**Point defects in crystals that contain silver and their distance to the site's neighbours and change in volume per atom**

For 7 point defects in crystals that contain silver we calculated the distance to the site's neighbours and change in volume per atom with MACE-MPA-0 in MACE, and the table collects those values.

| crystal | crystal structure | defect | mean distance to neighbours (Å) | change in volume (%) |
|---|---|---|---|---|
| ScAgSn | P-62m | Al-doped, cell of 27 atoms | 2.7986 | −1.442 |
| Al6Ag | C2/m | 8.33% Pb | 3.2232 | 9.982 |
| Na4Ag4Te2SeS | I4mm | Cd-doped, cell of 24 atoms | 3.0855 | 2.410 |
| TaAlNiAg | F-43m | Mn-doped, cell of 32 atoms | 2.7033 | −0.162 |
| Ag | C2/m | 3.7% Pt | 2.9189 | −0.747 |
| Zn3Ag3Sn2 | Pm | 8.33% Al, −0.5% biaxial strain in the (010) plane | 2.8998 | 0.122 |
| CuAgHgI4 | P222 | In-doped, cell of 28 atoms | 2.9088 | 0.896 |

If you sort by distance to the site's neighbours, you'll see that the change in volume per atom mostly goes up along with it, so a larger distance to the site's neighbours tends to come with a larger change in volume per atom. Not every crystal fits, though. Ag with 3.7% Pt has a distance to the site's neighbours of 2.9189 Å against 2.8998 Å for Zn3Ag3Sn2 with 8.33% Al, but its change in volume per atom, at −0.747 %, is smaller than the 0.122 % of Zn3Ag3Sn2 with 8.33% Al.